### Density of states near the Fermi level and work function calculated for films with (100) faces

Calculated values of density of states near the Fermi level and work function are given below for 17 films with (100) faces. All were obtained with PW91 using SIESTA. Structural relaxation was carried out in advance with PBEsol.

```
crystal,crystal structure,film,DOS within 0.2 eV of the Fermi level (states/eV per atom),work function (eV)
CaGa(100),Cmcm,7.9 Å,0.56,2.247
TiSi(100),Pnma,12.9 Å,0.51,2.684
Ta2NbC3(100),C2/m,6.7 Å,0.30,3.246
Ta2CN(100),Imm2,4.5 Å,0.72,3.728
InNi2Bi(100),Pmn2_1,4.0 Å,0.82,3.900
V2Ga5(100),P4/mbm,8.9 Å,0.82,4.082
Al5CoNi2Rh2(100),C2/m,17.6 Å,0.47,4.119
CuAu3Sn4(100),C2/m,10.8 Å,0.47,4.189
HfCo2Si2(100),I4/mmm,7.4 Å,0.97,4.344
Nb2AsP(100),Imm2,5.0 Å,0.79,4.349
NiCu2Sn(100),Pmmn,6.4 Å,0.54,4.454
FeNi3(100),I4/mmm,7.0 Å,1.10,4.462
WSO(100),Cmmm,10.4 Å,0.67,4.606
NbIrSi(100),Pnma,9.6 Å,0.50,4.609
PtIrSiGe(100),Pmn2_1,7.2 Å,0.52,4.693
CoNiB2(100),C2/m,7.2 Å,0.61,4.778
VO2(100),P4_2/mnm,9.1 Å,0.38,5.724
```

The work function ranges from 2.247 eV for CaGa(100) to 5.724 eV for VO2(100). The values in the table give no indication of a clear link between the density of states near the Fermi level and the work function.